Crystals of four elements: minimum direct gap, effective electron mass and volume per atom

For 10 crystals of four elements I have put together the minimum direct gap, effective electron mass and volume per atom below. None of these numbers are measured. They come from vdW-DF-C09 calculations run in SIESTA 5.4.2.

| crystal | minimum direct gap (eV) | electron mass (mₑ) | volume per atom (Å³) |
|---|---|---|---|
| Na2NbBiO6 (R3) | 1.2 | 0.7 | 12.781 |
| VInSi2O8 (I-4m2) | 1.2 | 1.9 | 10.240 |
| MgPb2TeSe2 (P-3m1) | 0.9 | 0.2 | 27.939 |
| Sc2GeSb2Se7 (P-3m1) | 0.5 | 0.3 | 25.081 |
| Ba2ZrPbO6 (P4/mmm) | 1.4 | 0.3 | 15.382 |
| Ba2TaAlO6 (Fm-3m) | 3.6 | 0.8 | 12.636 |
| MgZnCd2Se4 (Cm) | 1.1 | 0.1 | 26.654 |
| HfTiPb2O6 (P4mm) | 1.9 | 0.8 | 13.241 |
| ScGe2SbTe5 (P3m1) | 0.4 | 0.2 | 29.043 |
| MgZn2SeS2 (P3m1) | 1.8 | 0.2 | 21.991 |

The volume per atom and the effective electron mass mostly move in opposite directions here, with a larger volume per atom usually meaning a smaller effective electron mass. Compare ScGe2SbTe5 with MgZnCd2Se4: the volume per atom is 29.043 Å³ for ScGe2SbTe5 and 26.654 Å³ for MgZnCd2Se4, so ScGe2SbTe5 has the larger volume per atom. Even so, its effective electron mass of 0.2 mₑ is larger than the 0.1 mₑ of MgZnCd2Se4. Among the 5 crystals that contain oxygen, the effective electron mass averages 0.9 mₑ, while the other crystals average 0.2 mₑ.